Each of the 13 phosphorus-doped crystals in the table has its change in volume per atom, substitution energy and distance to the site's neighbours from a calculation with PBEsol, run in the unnamed code.

| crystal | crystal structure | defect | change in volume (%) | substitution energy (eV) | mean distance to neighbours (Å) |
|---|---|---|---|---|---|
| MgWO4 | P2/c | P-doped, cell of 24 atoms | 11.0 | 6.87 | 1.74 |
| Ca2Ga2O5 | Ima2 | P-doped, cell of 36 atoms | 6.3 | 6.74 | 2.32 |
| ZnGa2O4 | spinel | P-doped, cell of 28 atoms | 4.8 | 6.28 | 2.28 |
| BaWO4 | I4_1/a | P-doped, cell of 24 atoms | 4.4 | 6.05 | 2.27 |
| BiVO4 | I4_1/amd | P-doped, cell of 36 atoms | 4.3 | 5.85 | 2.19 |
| MgGeN2 | Pna2_1 | P-doped, cell of 32 atoms | 4.2 | 2.07 | 2.31 |
| Sc3InO | Pm-3m | P-doped, cell of 35 atoms | 4.1 | 4.18 | 2.39 |
| LiScS2 | R-3m | P-doped, cell of 52 atoms | 0.1 | 3.18 | 2.59 |
| SiGe2Sn | P-4m2 | P-doped, cell of 32 atoms | −0.2 | 0.28 | 2.48 |
| Si3Ge | P-4m2 | P-doped, cell of 32 atoms | −0.8 | 0.25 | 2.34 |
| Si3Sn | Cm | P-doped, cell of 24 atoms | −1.1 | −0.09 | 2.49 |
| In5AgSe4S4 | P-42m | P-doped, cell of 28 atoms | −1.3 | 1.48 | 2.46 |
| MgZn3TeS3 | P3m1 | P-doped, cell of 32 atoms | −2.8 | 0.36 | 2.29 |

There is a tendency for the change in volume per atom to be larger in crystals whose substitution energy is higher. The tendency does not hold for P-doped In5AgSe4S4 and P-doped SiGe2Sn. The substitution energy of P-doped In5AgSe4S4 is higher (1.48 eV against 0.28 eV), but its change in volume per atom is smaller (−1.3 % against −0.2 %). The trend also fails for P-doped MgZn3TeS3 relative to P-doped Si3Ge. Although its substitution energy is higher (0.36 eV versus 0.25 eV), P-doped MgZn3TeS3 has a change in volume per atom of −2.8 %, which is smaller than the −0.8 % of P-doped Si3Ge. A mean substitution energy of 6.00 eV holds for the 6 crystals that contain oxygen, against 1.08 eV for the rest. Of all entries, P-doped MgWO4 shows the highest substitution energy and P-doped Si3Sn the lowest substitution energy. Defect energies here are for neutral defects, with atoms exchanged against the pure elements.